**Crystals that contain strontium compared by mean nearest-neighbour distance, band gap and formation energy**

For 10 crystals that contain strontium, the mean nearest-neighbour distance, band gap and formation energy were calculated in VASP 6.6.1 at the r2SCAN level and are listed below. Mean atomic masses were derived from the formulas, not obtained from the calculations.

\begin{tabular}{lrrrrr}
\hline
crystal & structure & mean nearest-neighbour distance (Å) & band gap (eV) & formation energy (eV/atom) & mean atomic mass (u) \\
\hline
KSrI3 & P4/mbm & 3.35 & 4.1 & -1.9489 & 101.5 \\
BaSrTi2Te6 & P-6m2 & 2.98 & 0.0 & -1.1874 & 108.6 \\
SrPtGe3 & I4mm & 2.67 & 0.0 & -0.6634 & 100.1 \\
Sr3HfSn2S9 & Cmmm & 2.63 & 0.0 & -1.3167 & 64.5 \\
BaSrZr2O6 & Amm2 & 2.24 & 3.8 & -3.6250 & 50.3 \\
Sr2TaBiO6 & P4/mmm & 2.23 & 0.0 & -2.5354 & 66.1 \\
SrNb2C2 & P2/m & 2.22 & 0.0 & -0.0332 & 59.5 \\
BaSrNbAlO6 & I4/mmm & 2.11 & 0.7 & -3.2502 & 44.1 \\
Sr2NbFeO6 & P4/mmm & 2.11 & 0.0 & -2.8690 & 42.0 \\
SrCaNbGaO6 & I-4 & 2.09 & 4.0 & -2.9971 & 38.6 \\
\hline
\end{tabular}

Mean nearest-neighbour distance ranges from 2.09 Å for SrCaNbGaO6 up to 3.35 Å for KSrI3. Mean atomic mass and mean nearest-neighbour distance tend to rise together here, with some exceptions. Compare BaSrTi2Te6 with KSrI3. The mean atomic mass of BaSrTi2Te6 is higher (108.6 u against 101.5 u), yet its mean nearest-neighbour distance (2.98 Å) is smaller than that of KSrI3 (3.35 Å). For KSrI3 and SrPtGe3, mean atomic mass is almost identical at 101.5 u and 100.1 u, whereas mean nearest-neighbour distance differs clearly, at 3.35 Å and 2.67 Å.